Calculations with r2SCAN in GPAW supplied the band gaps shown here for 11 crystals of space group P-3m1. All crystal structures had been relaxed with rev-vdW-DF2 before these calculations. Only the formula is needed for the mean atomic mass, so it is not a result of the calculations.

| crystal | band gap (eV) | mean atomic mass (u) |
|---|---|---|
| Sc4GeTe7 | 0.607 | 95.5 |
| NiH2O2 | 2.600 | 18.5 |
| GeSiC2 | 1.340 | 31.2 |
| WMoS4 | 0.981 | 68.0 |
| Ga2Ge2O5 | 0.813 | 40.5 |
| PtSn4Te10 | 0.000 | 129.7 |
| PtMoTe4 | 0.000 | 133.6 |
| Ge2Sb2S5 | 0.503 | 61.0 |
| Ga2Ge2Se5 | 0.000 | 75.5 |
| PdReTe4 | 0.000 | 133.8 |
| Sc2Ge2Se5 | 0.988 | 70.0 |

Sorting by band gap shows a tendency: the larger the band gap, the lower the mean atomic mass, with some departures. Consider Sc2Ge2Se5 and Ga2Ge2O5. Although the band gap of Sc2Ge2Se5 is larger (0.988 eV against 0.813 eV), its mean atomic mass is higher: 70.0 u against 40.5 u.